## Mean nearest-neighbour distance and surface energy for films that contain oxygen

The table lists the mean nearest-neighbour distance and surface energy of 7 films that contain oxygen. All values were calculated with MACE-MPA-0 in MACE 0.3.16.

| crystal | crystal structure | film | mean nearest-neighbour distance (Å) | surface energy (J/m²) |
|---|---|---|---|---|
| Ti2N2O(010) | Cc | 5.1 Å | 1.88 | 1.3 |
| MgO(10-10) | wurtzite | 11.4 Å | 1.95 | 1.3 |
| NbInO4(001) | P2/c | 10.4 Å | 1.97 | 1.1 |
| ZnO(10-10) | wurtzite | 8.5 Å | 1.94 | 0.9 |
| PtOsO4(010) | Cmmm | 12.9 Å | 1.98 | 0.7 |
| Zn2CdO3(11-20) | P3m1 | 6.7 Å | 1.97 | 0.7 |
| K4I2O(100) | I4/mmm | 5.4 Å | 2.85 | 0.2 |

In most cases, where the surface energy is higher, the mean nearest-neighbour distance is smaller. The trend fails for MgO(10-10) against ZnO(10-10). Surface energy: 1.3 J/m² and 0.9 J/m². Mean nearest-neighbour distance: 1.95 Å and 1.94 Å. The mean nearest-neighbour distance of MgO(10-10) is larger despite the higher surface energy.